Table of formation energy, density of states near the Fermi level and volume per atom for crystals of space group P6/mmm

In the table, 6 crystals of space group P6/mmm are given with their formation energy, density of states near the Fermi level and volume per atom, which were obtained from PBE+D3 calculations in CP2K 2026.2. No calculation is needed for the mean atomic mass, which is given by the formula.

| crystal | formation energy (eV/atom) | mean atomic mass (u) | DOS within 0.2 eV of the Fermi level (states/eV per atom) | volume per atom (Å³) |
|---|---|---|---|---|
| BaC2 | 1.244 | 53.78 | 0.2 | 12.52 |
| BaTl2 | -0.391 | 182.03 | 0.8 | 35.16 |
| BaSb2 | -0.672 | 126.95 | 0.6 | 36.14 |
| BaAs2 | -0.784 | 95.72 | 0.5 | 28.29 |
| RbC8 | -0.106 | 20.17 | 0.2 | 13.70 |
| BaLi2 | 0.017 | 50.40 | 0.7 | 37.79 |

Crystals with a higher density of states near the Fermi level tend to have a larger volume per atom as well. An exception is found for BaTl2 and BaSb2: the density of states near the Fermi level of BaTl2 is higher (0.8 states/eV per atom against 0.6 states/eV per atom), yet its volume per atom is smaller (35.16 Å³ against 36.14 Å³).